## Results for point defects in crystals that contain gallium: distance to the site's neighbours and change in volume per atom

This table gives the distance to the site's neighbours and change in volume per atom for 21 point defects in crystals that contain gallium. The values come from calculations with PBEsol, done in the unnamed code.

| crystal | crystal structure | defect | mean distance to neighbours (Å) | change in volume (%) |
|---|---|---|---|---|
| Ga2AsN | P3m1 | S-doped, cell of 32 atoms | 2.457 | 4.99 |
| ScGa2InO6 | P-3m1 | Pb-doped, cell of 30 atoms | 2.193 | 4.98 |
| Ca2Ga2O5 | Ima2 | Pb-doped, cell of 36 atoms | 2.241 | 4.94 |
| La3GaO | Pm-3m | S-doped, cell of 35 atoms | 2.664 | 3.75 |
| Sc3Ga2InN6 | P3m1 | S-doped, cell of 48 atoms | 2.379 | 2.36 |
| YSc2Ga2N5 | R-3m | Cd-doped, cell of 30 atoms | 2.326 | 2.22 |
| HfTiGa4 | I-4m2 | Hg-doped, cell of 24 atoms | 2.857 | 1.49 |
| Ta2GaC | P6_3/mmc | Hg-doped, cell of 32 atoms | 2.986 | 1.26 |
| GaCd2AgTe4 | I-42m | In-doped, cell of 32 atoms | 2.791 | 1.25 |
| GaAs | wurtzite | Sb-doped, cell of 48 atoms | 2.589 | 1.02 |
| GaCuSe2 | I-42d | Cl-doped, cell of 40 atoms | 2.549 | 1.00 |
| Ga5Sb4As | R3m | 6.25% Te | 2.735 | 0.92 |
| Ga4SnSb2Te | I-42m | Cl-doped, cell of 32 atoms | 2.773 | 0.32 |
| AlGa4InAs6 | Cm | Ge-doped, cell of 36 atoms | 2.455 | 0.13 |
| GaFeCo2 | Heusler | Al-doped, cell of 32 atoms | 2.436 | -0.06 |
| GaIn2Sb3 | Imm2 | Se-doped, cell of 30 atoms | 2.716 | -0.23 |
| Ti3Ga | P6_3/mmc | W-doped, cell of 24 atoms | 2.804 | -0.36 |
| Sc2AlGaO6 | Cm | 12.5% Mg | 1.955 | -0.38 |
| GaN | zinc blende | Al-doped, cell of 32 atoms | 1.897 | -0.51 |
| GaAlP2 | I-42d | Si-doped, cell of 32 atoms | 2.279 | -0.95 |
| Ga3InSbAs3 | Cm | 5.56% C | 2.096 | -2.60 |

No clear link between the distance to the site's neighbours and the change in volume per atom can be seen here. The distance to the site's neighbours is largest for Hg-doped Ta2GaC, with 2.986 Å. It is smallest for Al-doped GaN, with 1.897 Å.